We ran r2SCAN+rVV10 calculations in VASP 6.6.1 on 7 point defects in crystals that contain hafnium, and what you see in the table are the resulting maximum gap near the Fermi level and maximum atomic spin moment. One thing to keep in mind: the structures were relaxed beforehand with a different method, PBEsol.

```
crystal,crystal structure,defect,max. gap near the Fermi level (eV),max. spin moment of an atom (μB)
HfO2,Pca2_1,25% Nb,3.11,0.750
ZrHfO4,I4_1/a,"Li interstitial, cell of 25 atoms",3.79,0.162
ZrHfSi2O8,I-4m2,"Si vacancy (site 2 of 2), cell of 35 atoms",3.72,0.757
HfTiO4,P2_1,"Hf vacancy, cell of 23 atoms",1.75,0.733
ZrHf2SnO8,Pmmm,"O vacancy (next to 2 Hf and 1 Zr), cell of 23 atoms",2.45,0.009
Ba2HfTiO6,Fm-3m,"Ba vacancy, cell of 29 atoms",2.69,0.140
ZrHfGe2O8,I-4,"N-doped, cell of 24 atoms",2.43,0.570
```

Maximum gap near the Fermi level and maximum atomic spin moment don't seem to be connected in any clear way for these crystals. For the O vacancy in ZrHf2SnO8 and N-doped ZrHfGe2O8 the maximum gap near the Fermi level hardly differs (2.45 eV and 2.43 eV), while the maximum atomic spin moment clearly does (0.009 μB and 0.570 μB).